# Point defects in crystals that contain tellurium: maximum gap near the Fermi level and substitution energy

The table lists the maximum gap near the Fermi level and substitution energy of 8 point defects in crystals that contain tellurium, calculated with PBEsol in the unnamed plane-wave code.

| crystal | crystal structure | defect | max. gap near the Fermi level (eV) | substitution energy (eV) |
|---|---|---|---|---|
| Mg3TeO6 | R-3 | N-doped, cell of 40 atoms | 2.0 | 5.35 |
| Mg4TeS3 | Pm | Sb-doped, cell of 32 atoms | 1.0 | 2.07 |
| CsRbIn2Te4 | C2 | P-doped, cell of 32 atoms | 1.2 | 1.90 |
| MgCd5Te6 | P3m1 | Cu-doped, cell of 36 atoms | 0.7 | 1.25 |
| Zn2CdTe3 | P6_3mc | Cu-doped, cell of 36 atoms | 0.7 | 1.11 |
| InTe | – | Hg-doped, sheet, cell of 36 atoms | 1.2 | 1.00 |
| Mg2Zn2Hg3Te7 | Cm | Ga-doped, cell of 28 atoms | 0.3 | 0.76 |
| In2Bi2Sb2Te9 | – | Cd-doped, sheet, cell of 30 atoms | 0.4 | 0.39 |

The substitution energy ranges from 0.39 eV for Cd-doped In2Bi2Sb2Te9 to 5.35 eV for N-doped Mg3TeO6. Crystals with a larger maximum gap near the Fermi level mostly have a higher substitution energy as well. Hg-doped InTe and Cu-doped MgCd5Te6 go against this tendency. Hg-doped InTe has the larger maximum gap near the Fermi level (1.2 eV against 0.7 eV), yet its substitution energy is lower: 1.00 eV against 1.25 eV.

The defects carry no charge. Atoms removed or added are exchanged with the pure elements.